The table below summarises the outward shift of the neighbours, maximum shift of a host atom, gap between filled and empty levels and defect formation energy of 11 point defects in crystals that contain gallium. All values were obtained from PBEsol calculations performed in VASP 6.6.1.

| crystal | crystal structure | defect | mean outward shift of neighbours (Å) | max. shift of a host atom (Å) | gap between filled and empty levels (eV) | defect formation energy (eV) |
|---|---|---|---|---|---|---|
| GaIn4SbAs4 | R3m | As vacancy (site 3 of 4), cell of 29 atoms | -0.325 | 0.527 | 0.0 | 2.40 |
| GaBN2 | P3m1 | N vacancy (next to 3 B and 1 Ga), cell of 35 atoms | 0.118 | 0.422 | 0.0 | 4.09 |
| AlGaSbP | Pmm2 | P-on-Ga antisite, cell of 32 atoms | 0.007 | 0.212 | 0.2 | 1.65 |
| Al4Ga2As5P | Cm | Al vacancy (site 4 of 4), cell of 35 atoms | -0.186 | 0.211 | 0.0 | 3.85 |
| GaInN2 | P3m1 | N vacancy (next to 1 Ga and 3 In), +1.5% biaxial strain in the (0001) plane, cell of 31 atoms | -0.043 | 0.167 | 0.0 | 1.77 |
| GaIn3P4 | P-43m | In-on-Ga antisite, cell of 32 atoms | 0.146 | 0.146 | 0.8 | 0.31 |
| Ga2In2As3P | Fmm2 | Ga-on-In antisite, −1% biaxial strain in the (010) plane, cell of 32 atoms | -0.134 | 0.140 | 0.1 | -0.34 |
| Al2GaAs2P | P3m1 | As-on-Al antisite (next to 3 As and 1 P), cell of 24 atoms | 0.108 | 0.125 | 0.0 | 2.26 |
| ScAlGaInO6 | R3 | Al-on-Ga antisite, cell of 40 atoms | -0.058 | 0.069 | 3.1 | -2.83 |
| GaAl3N4 | P-42m | Ga-on-Al antisite (site 1 of 2), −3% biaxial strain in the (001) plane, cell of 32 atoms | 0.047 | 0.048 | 3.0 | 1.85 |
| AlGa7P8 | P3m1 | Al-on-Ga antisite (site 6 of 7), cell of 48 atoms | 0.006 | 0.007 | 1.3 | -0.34 |

- In broad terms, the gap between filled and empty levels tends to be smaller where the defect formation energy is higher.
- One exception is the Ga-on-Al antisite in GaAl3N4 relative to the Ga-on-In antisite in Ga2In2As3P. The defect formation energy is 1.85 eV for the Ga-on-Al antisite in GaAl3N4 and -0.34 eV for the Ga-on-In antisite in Ga2In2As3P, but the gap between filled and empty levels of the Ga-on-Al antisite in GaAl3N4, 3.0 eV, is larger than the 0.1 eV of the Ga-on-In antisite in Ga2In2As3P.
- Averaged over the 4 crystals that contain arsenic, the gap between filled and empty levels is 0.0 eV. For the other crystals the mean is 1.2 eV.

All defects are treated as neutral, and their energies refer to atoms exchanged with the pure elements.